# Films that contain cobalt: work function and maximum atomic spin moment

Here we turn to 6 films that contain cobalt. Their work function and maximum atomic spin moment, as calculated with RPBE in GPAW, are listed in the table that follows. The starting point for these calculations was a set of structures already relaxed with PBE.

```json
[
  {"crystal": "FeCoPt(0001)", "crystal structure": "–", "film": "12 Å, Pt at the surface", "work function (eV)": 4.9, "max. spin moment of an atom (μB)": 2.7},
  {"crystal": "FeCo2(0001)", "crystal structure": "–", "film": "12 Å, Co at the surface", "work function (eV)": 4.8, "max. spin moment of an atom (μB)": 2.5},
  {"crystal": "CoRh(11-20)", "crystal structure": "WC type", "film": "5.3 Å", "work function (eV)": 4.3, "max. spin moment of an atom (μB)": 2.1},
  {"crystal": "VCo2Sn(110)", "crystal structure": "Heusler", "film": "6.4 Å", "work function (eV)": 4.3, "max. spin moment of an atom (μB)": 0.9},
  {"crystal": "Co2Cu(001)", "crystal structure": "C2/m", "film": "11.3 Å", "work function (eV)": 4.3, "max. spin moment of an atom (μB)": 1.8},
  {"crystal": "Co5Cu2(001)", "crystal structure": "–", "film": "12 Å, Cu at the surface", "work function (eV)": 3.9, "max. spin moment of an atom (μB)": 1.7}
]
```

In the table, FeCoPt(0001) has the largest work function and Co5Cu2(001) the smallest, with values of 4.9 eV and 3.9 eV respectively. The table suggests that the maximum atomic spin moment generally follows the work function: crystals whose work function is larger mostly have a maximum atomic spin moment that is larger too. Looking closely, VCo2Sn(110) and Co5Cu2(001) do not fit the pattern. The work function is 4.3 eV for VCo2Sn(110) and 3.9 eV for Co5Cu2(001), while the maximum atomic spin moment is 0.9 μB for VCo2Sn(110) and 1.7 μB for Co5Cu2(001), so the maximum atomic spin moment of VCo2Sn(110) is smaller.